Listed below are 12 crystals that contain rubidium together with their density and volume per atom, as calculated with PET-OMat-S using UPET. The column with the mean atomic mass is derived from the formula and not from any calculation. The calculations say nothing about whether these crystals can all be made. Some of them exist only on paper.

```
crystal                     mean atomic mass (u)  density (g/cm³)  volume per atom (Å³)
RbPbBr3 (cubic perovskite)                106.48            4.130                 42.81
Rb2TeBr6 (Fm-3m)                           86.44            3.750                 38.27
Rb2AgBiBr6 (Fm-3m)                         96.72            4.323                 37.15
RbBa2PCl2 (P-6m2)                          77.00            3.471                 36.83
Rb2Se5 (P2_12_12_1)                        80.83            3.683                 36.44
Rb2Mg2BiSb (P4mm)                          91.71            4.228                 36.02
RbKLu2S4 (C2/m)                            75.34            4.848                 25.80
RbCo2As2 (I4/mmm)                          70.64            5.614                 20.89
Rb2InAgF6 (Fm-3m)                          50.76            4.495                 18.75
Rb2NiF6 (Fm-3m)                            38.18            3.596                 17.63
RbCrCuN2 (P-4m2)                           45.80            4.667                 16.30
RbYCr2O6 (P4/mmm)                          37.44            5.372                 11.57
```

In general, a larger volume per atom goes with a higher mean atomic mass, although the trend is not strict. RbBa2PCl2 and Rb2Mg2BiSb run against this tendency. RbBa2PCl2 has the larger volume per atom of the two (36.83 Å³ and 36.02 Å³), while its mean atomic mass is lower (77.00 u and 91.71 u).

Averaged over the 3 crystals that contain bromine, the volume per atom is 39.41 Å³. For the remaining crystals the mean is 24.47 Å³. Among these crystals, RbPbBr3 has the largest volume per atom, at 42.81 Å³, and RbYCr2O6 the smallest, at 11.57 Å³.